Computed minimum direct gaps for a set of crystals that contain chlorine

For 17 crystals that contain chlorine, the minimum direct gaps were calculated with mBJ, using VASP. The table collects the results. The crystal structures had been relaxed with PBEsol before these calculations. The column of mean atomic masses is derived from the formulas rather than computed.

| crystal | structure | mean atomic mass (u) | minimum direct gap (eV) |
|---|---|---|---|
| Rb3Ca2Cl7 | I4/mmm | 49 | 6.8 |
| Mg2Ge2N3Cl3 | R3 | 34 | 3.0 |
| Cs2InAgCl6 | Fm-3m | 70 | 2.3 |
| RbHClF | Ima2 | 35 | 8.8 |
| CsCdCl3 | cubic perovskite | 70 | 4.4 |
| Rb2PtCl4 | P4/mmm | 73 | 2.7 |
| Na2InH4ClO4 | P4/nmm | 22 | 6.3 |
| Na2BH4ClO4 | P4/nmm | 13 | 8.2 |
| Cu3TeS3Cl | R3m | 56 | 1.0 |
| CsHClF | Ima2 | 47 | 8.0 |
| Na2GaH4ClO4 | P4/nmm | 18 | 7.5 |
| K3Ca2Cl7 | I4/mmm | 37 | 6.8 |
| Cs3Ca2Cl7 | I4/mmm | 61 | 6.8 |
| KHClF | Ima2 | 24 | 9.0 |
| TlHClF | Ima2 | 65 | 4.1 |
| Na2ScH4ClO4 | P4/nmm | 16 | 7.0 |
| YClO | P4/nmm | 47 | 6.2 |

Of all entries, KHClF shows the largest minimum direct gap and Cu3TeS3Cl the smallest minimum direct gap. There is a tendency for the mean atomic mass to be lower in crystals whose minimum direct gap is larger.

Compare Cs3Ca2Cl7 with Mg2Ge2N3Cl3: a larger minimum direct gap for Cs3Ca2Cl7 (6.8 eV against 3.0 eV) comes with a higher mean atomic mass (61 u against 34 u). The trend also fails for CsHClF relative to Na2InH4ClO4. Although its minimum direct gap is larger (8.0 eV versus 6.3 eV), CsHClF has a mean atomic mass of 47 u, which is higher than the 22 u of Na2InH4ClO4. A mean minimum direct gap of 7.4 eV holds for the 8 crystals that contain hydrogen, against 4.4 eV for the rest.